## Crystals of four elements, density of states near the Fermi level, degree of spin polarisation near the Fermi level and net spin moment per atom

Table of density of states near the Fermi level, degree of spin polarisation near the Fermi level and net spin moment per atom, calculated with r2SCAN in VASP 6.6.1, covering 7 crystals of four elements. The crystal structures used here come from relaxations done with PBEsol. The column of mean atomic mass was worked out from the formulae, not calculated.

```
crystal	structure	DOS within 0.2 eV of the Fermi level (states/eV per atom)	degree of spin polarisation (%)	mean atomic mass (u)	net moment per atom (μB)
LaYFe2O6	I-42m	0.34	37	43.5	0.8
BaHfFe2O6	P4/mmm	0.42	46	52.4	0.6
CdFePb2O4	Pmmm	0.17	8	80.8	0.5
TiRuBi2O6	P4/mmm	0.37	36	66.3	0.1
Fe4Co2NiPd	P4mm	0.61	60	63.3	2.1
VMn2FeO6	P4/mmm	0.22	32	31.3	1.3
Cr2Cu2AsP	P4mm	0.29	3	56.2	0.0
```

Fe4Co2NiPd has the highest density of states near the Fermi level, at 0.61 states/eV per atom. CdFePb2O4 has the lowest, at 0.17 states/eV per atom. Where the degree of spin polarisation near the Fermi level is higher, the density of states near the Fermi level tends to be higher as well. LaYFe2O6 goes against this: its degree of spin polarisation near the Fermi level is higher than that of TiRuBi2O6 (37 % against 36 %), yet its density of states near the Fermi level of 0.34 states/eV per atom is lower than the 0.37 states/eV per atom of TiRuBi2O6.